Listed below are 6 crystals of space group Cmcm that contain silicon together with their lattice parameter b, density and lattice parameter a. These values were obtained from r2SCAN-L calculations in VASP 6.6.1.

\begin{tabular}{lrrr}
\hline
crystal & b (Å) & density (g/cm³) & a (Å) \\
\hline
ZrSi2 & 14.9434 & 4.9 & 3.69 \\
VSi2 & 13.1735 & 4.5 & 3.39 \\
TiSi2 & 13.6438 & 4.0 & 3.53 \\
NbSi2 & 14.3804 & 5.5 & 3.54 \\
MoSi2 & 12.3916 & 6.1 & 3.23 \\
TaSi2 & 14.3837 & 8.7 & 3.54 \\
\hline
\end{tabular}

Of the crystals in the table, ZrSi2 has the largest lattice parameter a, at 3.69 Å, and MoSi2 has the smallest, at 3.23 Å. The data indicate that lattice parameter b and lattice parameter a tend to increase together. A larger lattice parameter b is mostly accompanied by a larger lattice parameter a.